### Calculated distance to the site's neighbours and change in volume per atom of copper-doped crystals

We report here the distance to the site's neighbours and change in volume per atom of 9 copper-doped crystals, as calculated at the HISS level in the unnamed code.

\begin{tabular}{lrrrr}
\hline
crystal & crystal structure & defect & mean distance to neighbours (Å) & change in volume (\%) \\
\hline
Ga5Ni & I4/mcm & Cu-doped, cell of 24 atoms & 2.611 & 1.740 \\
TiCo2 & cubic Laves & Cu-doped, cell of 24 atoms & 2.320 & 1.339 \\
GeO2 & Pbcn & Cu-doped, cell of 24 atoms & 1.893 & 0.298 \\
NbCr2 & cubic Laves & Cu-doped, cell of 24 atoms & 2.531 & 0.264 \\
Ba3Al3Ga2 & P6\_3/mmc & Cu-doped, cell of 32 atoms & 2.502 & -0.222 \\
NbN & WC type & Cu-doped, cell of 36 atoms & 2.306 & -0.482 \\
PdTe2 & CdI2 type & Cu-doped, cell of 27 atoms & 2.722 & -0.548 \\
Ti2PdPt9 & P4/mmm & Cu-doped, cell of 24 atoms & 2.704 & -0.672 \\
CdO & rock salt & Cu-doped, cell of 32 atoms & 2.216 & -1.236 \\
\hline
\end{tabular}

We find no evident correlation between the change in volume per atom and the distance to the site's neighbours across these crystals. At 2.722 Å, the distance to the site's neighbours of Cu-doped PdTe2 is the largest in the set. The smallest value, 1.893 Å, belongs to Cu-doped GeO2.